For 10 crystals of space group I4_1/a, the lattice parameter c, density and band gap were calculated with LDA, using Quantum ESPRESSO 7.5. The results are gathered in the table below. The mean atomic mass in the table is not a result of the calculations. It follows directly from the formula.

\begin{tabular}{lrrrr}
\hline
crystal & mean atomic mass (u) & c (Å) & density (g/cm³) & band gap (eV) \\
\hline
SrAu2O4 & 77.9 & 10.0948 & 9.668 & 1.66 \\
WPbO4 & 75.8 & 11.6299 & 8.909 & 2.88 \\
HfGeO4 & 52.5 & 10.3617 & 8.709 & 4.36 \\
ZrHfO4 & 55.6 & 10.1938 & 8.640 & 4.23 \\
CaAu2Se4 & 107.1 & 12.3780 & 7.870 & 0.24 \\
SrAu2Se4 & 113.9 & 12.5012 & 7.814 & 0.33 \\
BaAu2Se4 & 121.0 & 12.5288 & 7.628 & 0.48 \\
SrAu2S4 & 87.1 & 11.9082 & 6.791 & 0.77 \\
BaWO4 & 64.2 & 12.3179 & 6.703 & 4.63 \\
CaWO4 & 48.0 & 11.0071 & 6.532 & 3.99 \\
\hline
\end{tabular}

Of all the crystals listed, BaAu2Se4 has the largest lattice parameter c, at 12.5288 Å. The smallest lattice parameter c belongs to SrAu2O4, at 10.0948 Å. There is a tendency in the table for the lattice parameter c to be larger where the mean atomic mass is higher. We should not read too much into this tendency. For SrAu2O4 the mean atomic mass is 77.9 u and for CaWO4 it is 48.0 u, so SrAu2O4 has the higher mean atomic mass. Its lattice parameter c, however, is smaller, at 10.0948 Å against 11.0071 Å. The mean lattice parameter c is 12.4693 Å for the 3 crystals that contain selenium, and 11.0733 Å for those that do not.

Calculations with LDA usually give band gaps that are smaller than measured. LDA usually gives volumes slightly smaller than measured, and so densities slightly too high.